**Band gap and formation energy of crystals of space group C2 from calculation**

The table below lists the band gap and formation energy of 16 crystals of space group C2, calculated at the PBEsol level with CP2K.

```json
[
  {"crystal": "Al2In4B2Sb3As5", "band gap (eV)": 0.0, "formation energy (eV/atom)": 0.048},
  {"crystal": "Ga2In3P5", "band gap (eV)": 0.9, "formation energy (eV/atom)": -0.315},
  {"crystal": "Ag3Au2Pt", "band gap (eV)": 0.0, "formation energy (eV/atom)": -0.022},
  {"crystal": "Si4GeSnO12", "band gap (eV)": 3.7, "formation energy (eV/atom)": -2.385},
  {"crystal": "ZnAg2SiSe2S2", "band gap (eV)": 0.6, "formation energy (eV/atom)": -0.394},
  {"crystal": "ZrHfSe2S2", "band gap (eV)": 1.4, "formation energy (eV/atom)": -1.086},
  {"crystal": "AlBN2", "band gap (eV)": 2.6, "formation energy (eV/atom)": -1.168},
  {"crystal": "Ga3As2PO12", "band gap (eV)": 3.3, "formation energy (eV/atom)": -1.638},
  {"crystal": "TaNbC2", "band gap (eV)": 0.0, "formation energy (eV/atom)": -0.697},
  {"crystal": "Ga2In3Sb5", "band gap (eV)": 0.0, "formation energy (eV/atom)": -0.095},
  {"crystal": "GeC3O8", "band gap (eV)": 3.8, "formation energy (eV/atom)": -1.032},
  {"crystal": "Si3Ge5Pb2", "band gap (eV)": 0.0, "formation energy (eV/atom)": 0.168},
  {"crystal": "NiCu4Sn", "band gap (eV)": 0.0, "formation energy (eV/atom)": 0.084},
  {"crystal": "AlGa2In2As5", "band gap (eV)": 0.2, "formation energy (eV/atom)": -0.241},
  {"crystal": "In5Sn", "band gap (eV)": 0.0, "formation energy (eV/atom)": 0.000},
  {"crystal": "InAlN2", "band gap (eV)": 1.0, "formation energy (eV/atom)": -0.558}
]
```

- In general, a higher formation energy goes along with a smaller band gap in this set.
- For AlGa2In2As5 and TaNbC2 the tendency does not hold. With -0.241 eV/atom, the formation energy of AlGa2In2As5 is higher than the -0.697 eV/atom of TaNbC2, yet its band gap, 0.2 eV, is larger than 0.0 eV.
- A further exception concerns GeC3O8 and AlBN2: although GeC3O8 has the higher formation energy (-1.032 eV/atom against -1.168 eV/atom), its band gap of 3.8 eV is larger than the 2.6 eV found for AlBN2.
- The highest formation energy in the table is found for Si3Ge5Pb2, at 0.168 eV/atom, and the lowest for Si4GeSnO12, at -2.385 eV/atom.

The band gaps obtained with PBEsol are, as a rule, smaller than those found by measurement.